## Band gaps of crystals of space group Pm-3m that contain oxygen

We take 7 crystals of space group Pm-3m that contain oxygen and compare their band gaps, calculated with PBEsol using Quantum ESPRESSO. The mean atomic mass column comes from the formula alone, not from the calculations.

| crystal | mean atomic mass (u) | band gap (eV) |
|---|---|---|
| Ba3SrO4 | 70.45 | 2.0 |
| Zn3CdO4 | 46.57 | 0.0 |
| K3BrO | 42.64 | 0.9 |
| Na8Se3O | 36.40 | 1.6 |
| Sc3AlO | 35.57 | 0.0 |
| Na3BrO | 32.97 | 1.9 |
| Mg3MnO4 | 23.98 | 1.1 |

Plot band gap against mean atomic mass for this set and you get a scatter without an obvious trend. Band gaps from PBEsol are usually smaller than measured ones.